Calculated values (r2SCAN+D3(BJ), GPAW 26.7.0) of the gap between filled and empty levels and defect formation energy for 13 point defects in crystals that contain tellurium follow.

| crystal | crystal structure | defect | gap between filled and empty levels (eV) | defect formation energy (eV) |
|---|---|---|---|---|
| BiTeI | P3m1 | Bi vacancy, cell of 26 atoms | 0.00 | 3.435 |
| BiSbTe2Se | P2/m | Sb vacancy, cell of 29 atoms | 0.00 | 2.293 |
| PbBi4Te7 | P-3m1 | Te-on-Bi antisite (site 2 of 2), cell of 36 atoms | 0.00 | 1.584 |
| Mo4Te3S5 | Cm | S vacancy (site 5 of 5), cell of 23 atoms | 0.00 | 3.458 |
| WTeSe | P6_3mc | W vacancy, cell of 23 atoms | 0.00 | 3.350 |
| Mo4TeSe4S3 | Pm | Se vacancy (site 1 of 4), cell of 23 atoms | 0.09 | 2.923 |
| Mo4Te2Se3S3 | Pm | Te vacancy (site 1 of 2), cell of 23 atoms | 0.28 | 2.093 |
| Ga2TeSe | P6_3mc | Se vacancy, cell of 31 atoms | 0.32 | 3.541 |
| Sb6Te8Se | Cm | Se-on-Te antisite (site 4 of 5), cell of 30 atoms | 0.33 | -0.114 |
| Ga3InTe2S2 | P3m1 | S-on-Te antisite (site 1 of 2), cell of 32 atoms | 0.41 | -0.842 |
| Ga4Te3Se | P3m1 | Te-on-Se antisite, cell of 32 atoms | 0.63 | 0.348 |
| Ga7InTe3Se5 | P3m1 | Te vacancy (site 3 of 3), cell of 47 atoms | 0.64 | 0.724 |
| Bi4Te3S3 | R3m | S-on-Te antisite (site 2 of 3), cell of 30 atoms | 0.66 | -0.263 |

As a rule, a higher defect formation energy goes with a smaller gap between filled and empty levels, though not in every case. Compare the Se vacancy in Ga2TeSe with the Sb vacancy in BiSbTe2Se: defect formation energy 3.541 eV against 2.293 eV, gap between filled and empty levels 0.32 eV against 0.00 eV. The defect formation energy of the Se vacancy in Ga2TeSe is higher, yet its gap between filled and empty levels is larger. The mean gap between filled and empty levels is 0.50 eV among the 4 crystals that contain gallium and 0.15 eV among the rest.